Calculations with r2SCAN in GPAW 26.7.0 gave the density of states near the Fermi level and work function of 8 films with (0001) faces, which are collected in the table below. Before these calculations, the structures had been relaxed using PBEsol.

```
crystal         crystal structure                     film  DOS within 0.2 eV of the Fermi level (states/eV per atom)  work function (eV)
Pb(0001)                      hcp                   11.7 Å                                                        0.5                3.83
In3Ni2(0001)                P-3m1                   15.8 Å                                                        0.3                4.31
Ga3Pt2(0001)                    –  10 Å, Ga at the surface                                                        0.2                4.32
Ag(0001)                      hcp                    4.7 Å                                                        0.3                4.52
Ti(0001)                      hcp                   11.5 Å                                                        1.3                4.59
Ru(0001)                      hcp                    8.5 Å                                                        1.2                4.99
Ta2Co9Mo(0001)               R-3m                    6.1 Å                                                        1.2                5.04
Pd(0001)                 P6_3/mmc                   15.8 Å                                                        2.1                5.23
```

Crystals with a larger work function tended to have a higher density of states near the Fermi level as well. This tendency did not hold for Ga3Pt2(0001) and Pb(0001). Although Ga3Pt2(0001) had the larger work function (4.32 eV against 3.83 eV), its density of states near the Fermi level of 0.2 states/eV per atom was lower than the 0.5 states/eV per atom of Pb(0001). The largest work function in the table was that of Pd(0001) (5.23 eV), and the smallest was that of Pb(0001) (3.83 eV).